The table that follows gathers 7 crystals that contain arsenic together with their volume per atom and formation energy. The values are not measured but calculated, with PBEsol as implemented in the unnamed plane-wave code. Note that only the mean atomic mass is not calculated here: it is determined by the formula.

<table>
<tr><th>crystal</th><th>structure</th><th>mean atomic mass (u)</th><th>volume per atom (Å³)</th><th>formation energy (eV/atom)</th></tr>
<tr><td>Al3InAs4</td><td>Cm</td><td>61.93</td><td>24.05</td><td>-0.36</td></tr>
<tr><td>In5As2P2N</td><td>R3m</td><td>79.99</td><td>24.36</td><td>-0.03</td></tr>
<tr><td>Al3InSbAsP2</td><td>Pmm2</td><td>56.80</td><td>24.23</td><td>-0.32</td></tr>
<tr><td>Ga3In2As5</td><td>I-4m2</td><td>81.34</td><td>24.80</td><td>-0.25</td></tr>
<tr><td>AlGaIn4As4P2</td><td>P1</td><td>76.47</td><td>25.29</td><td>-0.26</td></tr>
<tr><td>ScIn4SbAs5N</td><td>P3m1</td><td>84.55</td><td>26.84</td><td>-0.04</td></tr>
<tr><td>ZnAlGaSiAs4</td><td>I-4</td><td>61.23</td><td>22.02</td><td>-0.27</td></tr>
</table>

The largest volume per atom in the table belongs to ScIn4SbAs5N and the smallest to ZnAlGaSiAs4. There is a tendency, though not a strict one, for the volume per atom to increase with the mean atomic mass. Consider Al3InAs4 and Al3InSbAsP2. The mean atomic mass is 61.93 u for Al3InAs4 and 56.80 u for Al3InSbAsP2, so Al3InAs4 has the higher mean atomic mass. Its volume per atom, however, is smaller: 24.05 Å³, as against 24.23 Å³. The mean volume per atom is 23.90 Å³ for the 4 crystals that contain aluminium and 25.33 Å³ for all the others.